**Minimum direct gaps calculated for crystals of four elements**

The following table contains minimum direct gaps for 11 crystals of four elements. The values were calculated with VASP 6.6.1 at the LDA level. Prior to these calculations, all structures were relaxed using PBEsol. Mean atomic masses are obtained from the formulas alone and were not calculated.

```
crystal             mean atomic mass (u)  minimum direct gap (eV)
MgZn3Hg2Se6 (Cm)                    91.3                    0.211
Bi4PIO4 (C2/m)                     105.8                    0.226
Ge2SnTe2Se (Cm)                     99.7                    0.253
MgZn3Hg2Te6 (Cm)                   115.6                    0.313
LiCd5O3F5 (R3m)                     50.9                    0.769
MgZn3Hg2S6 (Cm)                     67.8                    0.809
YAl3B2N6 (Cm)                       23.0                    0.892
ZrTi2Pb3O9 (Pm)                     63.5                    2.164
Cs2AlCuCl6 (P-3m1)                  56.9                    2.167
ScAlGa2O6 (Cm)                      30.7                    3.260
RbK2BiCl6 (Fm-3m)                   58.5                    3.764
```

The largest minimum direct gap in the table is found for RbK2BiCl6 (3.764 eV), the smallest for MgZn3Hg2Se6 (0.211 eV). Where the mean atomic mass is higher, the minimum direct gap is, as a rule, smaller.

Against this trend, the minimum direct gap of RbK2BiCl6 (3.764 eV) is larger than that of YAl3B2N6 (0.892 eV), even though the mean atomic mass of RbK2BiCl6 (58.5 u) is higher than that of YAl3B2N6 (23.0 u). Also inconsistent with the tendency are the values for MgZn3Hg2Te6 and MgZn3Hg2Se6. The minimum direct gap of MgZn3Hg2Te6 is larger (0.313 eV against 0.211 eV), even though MgZn3Hg2Te6 has the higher mean atomic mass (115.6 u against 91.3 u). A mean minimum direct gap of 0.444 eV is found for the 3 crystals that contain magnesium, compared with 1.687 eV for the remainder.